**Data brief: electron affinity and band gap of films that contain oxygen**

This brief covers 6 films that contain oxygen. Their electron affinity and band gap were calculated with vdW-DF-C09, run in SIESTA. Before the calculations, the structures were relaxed using HSE06.

```json
[
  {"crystal": "CaWO4(101)", "crystal structure": "I4_1/a", "film": "4.7 Å", "electron affinity (eV)": 1.90, "band gap (eV)": 5.067},
  {"crystal": "La2MgHfO6(11-20)", "crystal structure": "R-3", "film": "5.7 Å", "electron affinity (eV)": 1.64, "band gap (eV)": 3.783},
  {"crystal": "TiO2(110)", "crystal structure": "Pbcn", "film": "7.0 Å", "electron affinity (eV)": 4.48, "band gap (eV)": 2.932},
  {"crystal": "ZnGeO3(100)", "crystal structure": "Pnma", "film": "7.6 Å", "electron affinity (eV)": 4.94, "band gap (eV)": 1.555},
  {"crystal": "Ba4P2O(110)", "crystal structure": "Cmce", "film": "6.5 Å", "electron affinity (eV)": 0.52, "band gap (eV)": 1.209},
  {"crystal": "Ca2PtO4(100)", "crystal structure": "Pbam", "film": "5.7 Å", "electron affinity (eV)": 3.26, "band gap (eV)": 0.443}
]
```

In this table the electron affinity and the band gap show no clear relation. ZnGeO3(100) has the largest electron affinity (4.94 eV), while Ba4P2O(110) has the smallest electron affinity (0.52 eV).